### Crystals that contain oxygen and their minimum direct gaps

For 7 crystals that contain oxygen, the minimum direct gaps were calculated with PBEsol+D3(BJ). The program used was GPAW 26.7.0. The table below shows the results. The crystal structures were relaxed beforehand with a different method, PBEsol. Unlike the other columns, the mean atomic mass is fixed by the formula and needs no calculation.

```
crystal            mean atomic mass (u)  minimum direct gap (eV)
Cd2As2O7 (C2/m)                   44.24                     1.96
GaCuO2 (P6_3/mmc)                 41.32                     1.67
MgZnO2 (P3m1)                     30.42                     1.70
SiGeO4 (P2_12_12)                 27.45                     3.31
Al2O3 (C2/c)                      20.39                     4.61
SiO2 (P1)                         20.03                     5.77
BeO (P4_2/mnm)                    12.51                     7.14
```

The table shows a tendency for the minimum direct gap to decrease as the mean atomic mass increases. Some crystals do not fit this tendency. Cd2As2O7 and GaCuO2 do not follow this tendency. Cd2As2O7 has the higher mean atomic mass (44.24 u against 41.32 u), but its minimum direct gap is larger (1.96 eV against 1.67 eV). Among these crystals, the minimum direct gap ranges from 1.67 eV for GaCuO2 to 7.14 eV for BeO.